Using HSE03 in the unnamed plane-wave code, we computed the density of states near the Fermi level, change in volume per atom and distance to the site's neighbours of 6 point defects in crystals that contain aluminium. The table summarizes these results.

| crystal | crystal structure | defect | DOS within 0.4 eV of the Fermi level (states/eV per atom) | change in volume (%) | mean distance to neighbours (Å) |
|---|---|---|---|---|---|
| Ti3AlC | Pm-3m | Pb-doped, cell of 40 atoms | 0.5 | 0.78 | 3.001 |
| TaAlCo2 | Heusler | W-doped, cell of 32 atoms | 0.2 | -0.43 | 2.542 |
| AlCo | CsCl type | Ni-doped, cell of 32 atoms | 0.3 | 0.41 | 2.451 |
| Ti2AlC | P6_3/mmc | N-doped, cell of 32 atoms | 0.3 | -0.74 | 2.076 |
| AlPt3 | I4/mcm | Pb-doped, cell of 32 atoms | 0.4 | 1.99 | 2.850 |
| AlNi | CsCl type | Sn-doped, cell of 32 atoms | 0.3 | 4.00 | 2.693 |

In most cases, the crystals with a larger distance to the site's neighbours also have a larger change in volume per atom. Compare Pb-doped Ti3AlC with Sn-doped AlNi. The distance to the site's neighbours is larger for Pb-doped Ti3AlC (3.001 Å against 2.693 Å). The change in volume per atom is smaller for Pb-doped Ti3AlC (0.78 % against 4.00 %). Among these crystals, the distance to the site's neighbours is largest for Pb-doped Ti3AlC (3.001 Å). It is smallest for N-doped Ti2AlC (2.076 Å).